# Data for crystals that contain bromine: formation energy and band gap

The table lists the formation energy and band gap of 9 crystals that contain bromine, calculated with PBE+D3(BJ) in Quantum ESPRESSO. The mean atomic mass is fixed by the formula and does not depend on the calculations.

```
crystal,mean atomic mass (u),formation energy (eV/atom),band gap (eV)
Cu2PBr (P3m1),59,-0.058,0.00
NaAlBr4 (Cmmm),62,-1.396,2.15
Zn4P2IBr (P3m1),66,-0.386,0.17
Cu2AsBr (P3m1),70,0.011,0.00
Cu2SbBr (P3m1),82,0.045,0.00
SiPbBr6 (C2),89,-0.926,2.01
InSeBr (Pnma),91,-0.678,1.14
MgCdI2Br2 (Pmm2),92,-1.181,2.25
SrPbAsBr (Pmm2),112,-0.826,0.31
```

The table shows a broad inverse relation between formation energy and band gap: a higher formation energy usually accompanies a smaller band gap. An exception is InSeBr: its formation energy is higher than that of SrPbAsBr (−0.678 eV/atom against −0.826 eV/atom), yet its band gap is larger (1.14 eV against 0.31 eV). Band gaps calculated with PBE+D3(BJ) are usually smaller than measured ones.